For 7 films with (111) faces, we calculated the density of states near the Fermi level and surface energy with PBE, using VASP 6.6.1, and collect the results here.

```
crystal,crystal structure,film,DOS within 0.2 eV of the Fermi level (states/eV per atom),surface energy (J/m²)
W(111),bcc,3.6 Å,1.7,3.49
HfIr3(111),Cu3Au type,6.9 Å,1.1,2.46
Ni(111),fcc,4.1 Å,1.9,1.89
VPt3(111),Cu3Au type,13.6 Å,1.2,1.68
TiH2(111),fluorite,23.0 Å,0.7,1.27
LuH2(111),fluorite,14.5 Å,0.2,0.85
In2Au(111),antifluorite,7.7 Å,0.5,0.47
```

The highest density of states near the Fermi level in the table belongs to Ni(111) (1.9 states/eV per atom), the lowest to LuH2(111) (0.2 states/eV per atom). Crystals with a higher density of states near the Fermi level tend to have a higher surface energy as well. Despite a density of states near the Fermi level of 1.9 states/eV per atom, higher than the 1.7 states/eV per atom of W(111), Ni(111) has a surface energy of 1.89 J/m², which is lower than the 3.49 J/m² of W(111).